Table of mean nearest-neighbour distance and density for crystals of space group P3_221

Below are mean nearest-neighbour distance and density for 6 crystals of space group P3_221. They come from calculations with PET-MAD-S 1.6+D3(BJ), carried out in UPET. The mean atomic mass is not a calculated result. It follows directly from the formula.

| crystal | mean nearest-neighbour distance (Å) | density (g/cm³) | mean atomic mass (u) |
|---|---|---|---|
| HgS | 2.39 | 8.070 | 116.33 |
| SiO2 | 1.61 | 2.692 | 20.03 |
| HgSe | 2.51 | 8.691 | 139.78 |
| O | 1.43 | 2.357 | 16.00 |
| HgTe | 2.70 | 8.614 | 164.09 |
| CdSe | 2.63 | 6.422 | 95.69 |

There is a tendency for mean nearest-neighbour distance and mean atomic mass to go up together, with some exceptions. CdSe and HgS go against this tendency. CdSe has the larger mean nearest-neighbour distance (2.63 Å against 2.39 Å), yet its mean atomic mass is lower (95.69 u against 116.33 u). Of all entries, HgTe shows the largest mean nearest-neighbour distance (2.70 Å) and O the smallest (1.43 Å).